**Minimum optical phonon frequency, Young's modulus, bulk modulus and maximum zone-centre phonon frequency without LO shift of crystals of space group Cmmm that contain nickel**

Here we turn to 15 crystals of space group Cmmm that contain nickel, whose minimum optical phonon frequency, Young's modulus, bulk modulus and maximum zone-centre phonon frequency without LO shift were calculated with PET-OMat-S. All calculations were made in UPET, and the table below sets out the results.

| crystal | min. optical phonon at Γ (cm⁻¹) | Young's modulus (GPa) | bulk modulus (GPa) | max. phonon at Γ, no LO shift (cm⁻¹) |
|---|---|---|---|---|
| Ta2NiO6 | 29 | 212.40 | 183 | 860 |
| In3Ni2Au | 56 | 95.42 | 95 | 211 |
| Al8Ni5Cu2Rh | 58 | 171.41 | 151 | 358 |
| In3Ni2Cu | 58 | 105.10 | 92 | 232 |
| In3Ni2Ag | 61 | 91.49 | 85 | 214 |
| MnNi9Pt2 | 79 | 221.32 | 189 | 264 |
| NiCu2Pt | 83 | 164.22 | 180 | 260 |
| AlNiCu2 | 90 | 113.04 | 142 | 316 |
| Y2AlGaNi8 | 95 | 175.81 | 140 | 401 |
| MnNi2Pt | 95 | 218.40 | 186 | 263 |
| Al4Ni3Ag | 98 | 154.08 | 141 | 346 |
| Ni3Pd | 107 | 213.14 | 189 | 288 |
| Al6Co2NiRu3 | 110 | 249.30 | 177 | 360 |
| Mn3Co2Ni | 130 | 207.71 | 161 | 279 |
| Co2NiMo3 | 147 | 272.59 | 241 | 237 |

As a broad tendency, the crystals with the higher Young's modulus are also those with the higher bulk modulus, but the tendency admits exceptions. One departure from the rule is found in Al6Co2NiRu3, whose Young's modulus of 249.30 GPa is higher than the 213.14 GPa of Ni3Pd, while its bulk modulus of 177 GPa is lower than the 189 GPa of Ni3Pd. Another departure concerns Y2AlGaNi8 and NiCu2Pt. Although Y2AlGaNi8 has the higher Young's modulus of the two, 175.81 GPa as opposed to 164.22 GPa, it shows the lower bulk modulus: 140 GPa against 180 GPa for NiCu2Pt. The bulk modulus spans a range from 85 GPa for In3Ni2Ag up to 241 GPa for Co2NiMo3. Taking the 3 crystals that contain indium on their own, we find a mean bulk modulus of 91 GPa. For the remaining crystals the mean is 173 GPa. The series In3Ni2Cu 92 GPa, In3Ni2Ag 85 GPa, In3Ni2Au 95 GPa differs in one element only, which descends through one group of the periodic table. Along it the bulk modulus does not move steadily up or down.